# Data for crystals of space group Fmm2 that contain sulfur: calculated lattice parameter c, mean nearest-neighbour distance and band gap

The following data cover 9 crystals of space group Fmm2 that contain sulfur. For each, the table gives the lattice parameter c, mean nearest-neighbour distance and band gap, calculated with HSE06 in the unnamed code.

<table>
<tr><th>crystal</th><th>c (Å)</th><th>mean nearest-neighbour distance (Å)</th><th>band gap (eV)</th></tr>
<tr><td>Ge2Se3S</td><td>8.839</td><td>2.43</td><td>0.000</td></tr>
<tr><td>Ag2HgGeSe2S2</td><td>12.009</td><td>2.40</td><td>0.820</td></tr>
<tr><td>Cu2HgSiSe2S2</td><td>10.726</td><td>2.29</td><td>1.361</td></tr>
<tr><td>ZnCu2SnSe2S2</td><td>11.240</td><td>2.37</td><td>0.908</td></tr>
<tr><td>CdAg2GeSe2S2</td><td>12.008</td><td>2.40</td><td>1.141</td></tr>
<tr><td>CdCu2SiSe2S2</td><td>10.694</td><td>2.28</td><td>1.885</td></tr>
<tr><td>MgCu2SiSe2S2</td><td>10.647</td><td>2.27</td><td>2.402</td></tr>
<tr><td>TiZnCu2Se2S2</td><td>10.904</td><td>2.33</td><td>1.345</td></tr>
<tr><td>Sn2Se3S</td><td>8.920</td><td>2.56</td><td>0.000</td></tr>
</table>

The lattice parameter c does not follow the band gap in any clear way across the crystals listed.